Calculated volume per atom and maximum zone-centre phonon frequency without LO shift of crystals of two elements

The table below lists the volume per atom and maximum zone-centre phonon frequency without LO shift of 12 crystals of two elements, calculated with PET-OMat-S in UPET 0.3.1.

| crystal | structure | volume per atom (Å³) | max. phonon at Γ, no LO shift (cm⁻¹) |
|---|---|---|---|
| Ge3Sn | P-4m2 | 27.0 | 247.9 |
| ZrTe | WC type | 24.2 | 208.2 |
| Ta3Te4 | C2/m | 24.1 | 203.3 |
| PtTe | WC type | 22.7 | 64.2 |
| IrSn2 | fluorite | 22.2 | 139.3 |
| Si7Ge5 | P3m1 | 21.7 | 476.6 |
| MgW | Cmmm | 17.1 | 286.9 |
| TiMo | Cmmm | 15.9 | 221.5 |
| AlNi | WC type | 12.5 | 362.2 |
| Al2N | I4_1/amd | 11.4 | 692.4 |
| MnFe6 | C2/m | 11.3 | 305.0 |
| Be12Ni | I4/mmm | 8.2 | 885.3 |

Of all entries, Ge3Sn shows the largest volume per atom, 27.0 Å³, and Be12Ni the smallest, 8.2 Å³. The maximum zone-centre phonon frequency without LO shift tends to be lower where the volume per atom is larger, although the trend is not strict. One departure from the trend involves Ge3Sn and IrSn2: Ge3Sn has the larger volume per atom of the two (27.0 Å³ versus 22.2 Å³) but the higher maximum zone-centre phonon frequency without LO shift (247.9 cm⁻¹ versus 139.3 cm⁻¹). Separating the 3 crystals that contain tellurium from the others gives mean values of the volume per atom of 23.7 Å³ and 16.4 Å³, respectively.